For 9 point defects in crystals that contain sulfur the calculated distance to the site's neighbours and change in volume per atom are given below. The calculations used MACE-MPA-0 and were run in MACE 0.3.16.

```
crystal      crystal structure                      defect  mean distance to neighbours (Å)  change in volume (%)
PbSb2S3O3                   Cm  Sn-doped, cell of 27 atoms                           2.1205                 0.394
BeS                zinc blende  Si-doped, cell of 54 atoms                           2.1765                 0.402
Zn2Cd2SeS3                 R3m  Mg-doped, cell of 48 atoms                           2.4539                -0.582
CdS                zinc blende  Na-doped, cell of 32 atoms                           2.6773                 1.068
Co3Sn2S2                  R-3m                      25% Sb                           2.7274                 0.471
Cd3Hg3Te4S2                 Pm  Sb-doped, cell of 24 atoms                           2.7996                -0.312
GeSnTeS                    R3m   N-doped, cell of 28 atoms                           2.8610                -0.998
PbS                  rock salt  Ga-doped, cell of 32 atoms                           2.9431                -1.358
Cu3BiS3             P2_12_12_1   I-doped, cell of 28 atoms                           3.0662                 3.178
```

Change in volume per atom and distance to the site's neighbours do not appear to be connected in any clear way here. Of all entries, I-doped Cu3BiS3 shows the largest change in volume per atom (3.178 %) and Ga-doped PbS the smallest (-1.358 %).